## Table of density, band gap and volume per atom for crystals that contain sulfur

We calculated the density, band gap and volume per atom of 10 crystals that contain sulfur with LDA, using GPAW 26.7.0. The table collects the results. Mean atomic mass is given for reference. It is determined by the formula, not computed. Since LDA usually underestimates volumes slightly, the densities it gives are usually slightly too high.

```
crystal     structure  density (g/cm³)  mean atomic mass (u)  band gap (eV)  volume per atom (Å³)
Ni3S2             R32            6.396                 48.04           0.00                 12.47
Ti2FeS4          C2/m            4.653                 39.97           0.00                 14.27
ZnHgS2           R-3m            7.830                 82.52           0.00                 17.50
PdS          P4_2/mmc            6.421                 69.24           0.00                 17.91
NaNbSeS         P-6m2            5.217                 56.73           0.53                 18.06
PdSbS           P2_13            7.570                 86.75           0.00                 19.03
VCu3Se3S          R3m            5.407                 63.82           0.80                 19.60
GaS               R3m            4.069                 50.89           1.30                 20.77
ZnCd3Se2S2       Cmm2            5.436                 78.08           0.78                 23.86
Ga2In2Se3S       P3m1            5.311                 79.76           0.54                 24.94
```

The volume per atom ranges from 12.47 Å³ for Ni3S2 up to 24.94 Å³ for Ga2In2Se3S. Crystals with a larger volume per atom mostly have a larger band gap too.

VCu3Se3S and Ga2In2Se3S are one counterexample. The volume per atom of Ga2In2Se3S (24.94 Å³) is larger than that of VCu3Se3S (19.60 Å³), but the band gap of Ga2In2Se3S (0.54 eV) is smaller than that of VCu3Se3S (0.80 eV). Split the table: 4 crystals contain selenium. Their mean volume per atom is 21.62 Å³, against 16.99 Å³ for the rest. PdS and NaNbSeS have nearly the same volume per atom, 17.91 Å³ and 18.06 Å³, but clearly different band gaps: 0.00 eV against 0.53 eV.